Below are the effective electron mass, effective hole mass and mean nearest-neighbour distance of 13 crystals that contain potassium. All values come from calculations with MS2 in VASP 6.6.1.

| crystal | electron mass (mₑ) | hole mass (mₑ) | mean nearest-neighbour distance (Å) |
|---|---|---|---|
| K4Ta3NbS12 (R3m) | 0.5 | 0.69 | 2.503 |
| K3NaTe2O6 (P-3) | 1.2 | 2.14 | 2.151 |
| KLaZr2O6 (I-42m) | 2.4 | 1.35 | 2.201 |
| KTaS3 (R3m) | 0.5 | 0.69 | 2.500 |
| KTlBr2 (P-3m1) | 0.4 | 1.21 | 3.316 |
| KLiNb2O6 (R3) | 1.0 | 1.77 | 1.971 |
| KNbS3 (R3m) | 0.5 | 0.70 | 2.512 |
| K3NaSe2O6 (P-3) | 1.3 | 2.32 | 2.042 |
| K4TaNb3S12 (R3m) | 0.5 | 0.69 | 2.509 |
| KAs4IO6 (P6/mmm) | 0.4 | 0.92 | 2.083 |
| KAs4ClO6 (P6/mmm) | 0.4 | 1.38 | 2.068 |
| KAs4BrO6 (P6/mmm) | 0.4 | 1.11 | 2.073 |
| KLiNb2O6 (R32) | 0.5 | 1.95 | 2.071 |

Among these crystals, KTlBr2 has the largest mean nearest-neighbour distance, at 3.316 Å, while KLiNb2O6 (R3) has the smallest, at 1.971 Å. In general, a larger mean nearest-neighbour distance goes with a smaller effective hole mass in this table. An exception is KTlBr2 against KTaS3: KTlBr2 has the larger mean nearest-neighbour distance of the two (3.316 Å against 2.500 Å), yet its effective hole mass of 1.21 mₑ is larger than that of KTaS3 (0.69 mₑ). Also at odds with the tendency are K3NaTe2O6 and KAs4ClO6. With 2.151 Å against 2.068 Å, K3NaTe2O6 has the larger mean nearest-neighbour distance, while its effective hole mass is larger (2.14 mₑ compared with 1.38 mₑ for KAs4ClO6). With a mean nearest-neighbour distance of 2.073 Å for KAs4BrO6 and 2.071 Å for KLiNb2O6 (R32), the two are almost alike in this respect, while their effective hole masses of 1.11 mₑ and 1.95 mₑ differ clearly.